Table of maximum atomic spin moment and maximum gap near the Fermi level for point defects in crystals that contain oxygen

We use GPAW 26.7.0 to calculate, with PBEsol, the maximum atomic spin moment and maximum gap near the Fermi level of 10 point defects in crystals that contain oxygen. The table collects the results.

| crystal | crystal structure | defect | max. spin moment of an atom (μB) | max. gap near the Fermi level (eV) |
|---|---|---|---|---|
| AlFeBi2O6 | R3 | Ru-doped, cell of 40 atoms | 3.86 | 0.363 |
| Sc2FeBiO6 | R3 | Pb-doped, cell of 40 atoms | 3.77 | 1.004 |
| GeO2 | rutile | 12.5% Fe | 1.60 | 0.445 |
| K3NaCr2O8 | P-3m1 | 12.5% Br | 0.82 | 2.524 |
| Sr4PtO6 | R-3c | Rh-doped, cell of 44 atoms | 0.53 | 1.980 |
| MgZnO2 | R-3m | Au-doped, cell of 28 atoms | 0.49 | 0.394 |
| SiGeSn2O8 | I-4 | Sn vacancy (8-fold site), cell of 23 atoms | 0.33 | 1.455 |
| Al2O3 | C2/m | 8.33% F | 0.13 | 2.969 |
| LuBO3 | R-3c | 16.7% Cl | 0.10 | 2.631 |
| TiO2 | I4_1/amd | In-doped, +2.4% biaxial strain in the (001) plane, cell of 24 atoms | 0.05 | 3.513 |

Of all entries, Ru-doped AlFeBi2O6 shows the largest maximum atomic spin moment (3.86 μB), while In-doped TiO2 shows the smallest maximum atomic spin moment (0.05 μB). Crystals with a larger maximum gap near the Fermi level mostly have a smaller maximum atomic spin moment. Compare Pb-doped Sc2FeBiO6 and Au-doped MgZnO2. The maximum gap near the Fermi level of Pb-doped Sc2FeBiO6 is larger, 1.004 eV against 0.394 eV, but its maximum atomic spin moment is larger: 3.77 μB against 0.49 μB. Likewise, K3NaCr2O8 with 12.5% Br has a larger maximum gap near the Fermi level than the Sn vacancy in SiGeSn2O8 (2.524 eV against 1.455 eV), and still its maximum atomic spin moment of 0.82 μB is larger than the 0.33 μB we compute for the Sn vacancy in SiGeSn2O8.